## Crystals of space group C2/m and their maximum atomic spin moment and formation energy

Listed here are 12 crystals of space group C2/m with their maximum atomic spin moment and formation energy. All values were calculated with PBE+U in VASP.

```
crystal,max. spin moment of an atom (μB),formation energy (eV/atom)
NaZr2MnF11,4.7,-3.79
KZr2CoF11,2.8,-3.64
Hf2TlFeF11,3.8,-3.57
Na2ScCoF7,2.8,-3.31
KVOF3,1.1,-3.00
Rb2Ta4Fe2O13,3.7,-2.88
K2Ta4Co2O13,2.7,-2.84
V2ZnAg2F14,1.0,-2.41
Li3Cr2SbO6,3.7,-2.10
Cr2MoBiO8,3.0,-1.93
Rb3FeO3,4.1,-1.60
VCo2Ag3O6,1.8,-1.27
```

Of all entries, VCo2Ag3O6 has the highest formation energy (-1.27 eV/atom) and NaZr2MnF11 the lowest (-3.79 eV/atom). The formation energy and the maximum atomic spin moment show no clear relation in this table. Taking only the 6 crystals that contain fluorine, the mean formation energy comes to -3.29 eV/atom. The remaining crystals give -2.10 eV/atom.

A calculated result does not mean that a crystal can be made. Some entries here exist only on paper.